Crystals that contain iridium: transverse speed of sound, Poisson's ratio and volume per atom

This entry covers 11 crystals that contain iridium. Their transverse speed of sound, Poisson's ratio and volume per atom were calculated with r2SCAN, using VASP 6.6.1.

| crystal | structure | transverse speed of sound (km/s) | Poisson's ratio | volume per atom (Å³) |
|---|---|---|---|---|
| HfIr | P4/mmm | 2.007 | 0.3549 | 17.19 |
| IrO2 | Pa-3 | 3.480 | 0.2968 | 9.82 |
| Pd3Ir | Cu3Au type | 2.517 | 0.3258 | 14.71 |
| IrSbS | P2_13 | 3.080 | 0.2368 | 18.68 |
| PtIrSi | half-Heusler | 2.546 | 0.3302 | 14.98 |
| TiMnIrGe | F-43m | 3.205 | 0.2890 | 13.33 |
| IrSbSe | P2_13 | 2.894 | 0.2393 | 20.15 |
| IrGe | Pnma | 2.239 | 0.3336 | 15.68 |
| Ir2P | antifluorite | 2.542 | 0.3462 | 14.30 |
| NiIr3Si8 | Pm-3m | 2.362 | 0.3911 | 14.66 |
| HfMnIrGe | F-43m | 2.562 | 0.3175 | 14.58 |

The transverse speed of sound is highest for IrO2, with 3.480 km/s. It is lowest for HfIr, with 2.007 km/s. In this table, the transverse speed of sound tends to be lower where the Poisson's ratio is higher. IrO2 has a higher Poisson's ratio than IrSbS, at 0.2968 against 0.2368. Yet its transverse speed of sound is higher, at 3.480 km/s against 3.080 km/s.